# Elastic constant C33, shear modulus and elastic constant C13 of crystals of space group P-3m1 that contain sulfur from calculation

The elastic constant C33, shear modulus and elastic constant C13 in this table belong to 9 crystals of space group P-3m1 that contain sulfur and result from calculations with PBE+D3(BJ) in the unnamed plane-wave code.

```
crystal,C33 (GPa),shear modulus (GPa),C13 (GPa)
PtPbS4,34,21.19,30.8
SnSeS,30,21.26,15.4
Zr2Se3S,41,16.56,15.1
LiTi3S6,77,39.75,15.0
Sc2SeS2,40,4.91,14.2
WSeS,67,46.47,11.8
ZrTiSe2S2,50,28.65,10.2
ZrSeS,47,26.31,10.0
HfSeS,44,26.84,8.8
```

The shear modulus is highest for WSeS, at 46.47 GPa, and lowest for Sc2SeS2, at 4.91 GPa. You can see a tendency for the elastic constant C33 to be higher where the shear modulus is higher. SnSeS and Zr2Se3S go against the tendency. The shear modulus of SnSeS is higher (21.26 GPa, compared with 16.56 GPa), and still its elastic constant C33 is lower: 30 GPa compared with 41 GPa.